We calculated the surface energy and electron affinity of 7 films that contain gallium at the PBEsol level with CP2K 2026.2. The values are listed in the table below.

```
crystal           crystal structure    film  surface energy (J/m²)  electron affinity (eV)
GaInCu2O4(11-20)              P-3m1   7.8 Å                   0.84                   4.486
NaLiGa2Te4(100)                 I-4   6.8 Å                   0.31                   3.757
ScAlGaN3(010)                  Imm2   4.3 Å                   1.08                   2.566
Ga2O3(0001)                    R-3c   9.0 Å                   1.14                   4.447
NaGaTe2(101)                 I4/mcm  13.0 Å                   0.42                   4.172
CaGaAgSb2(11-20)               P3m1   9.1 Å                   0.44                   3.854
Ga2Se3(0001)                 P6_122   6.4 Å                   0.05                   3.999
```

The data do not reveal any clear connection between the electron affinity and the surface energy.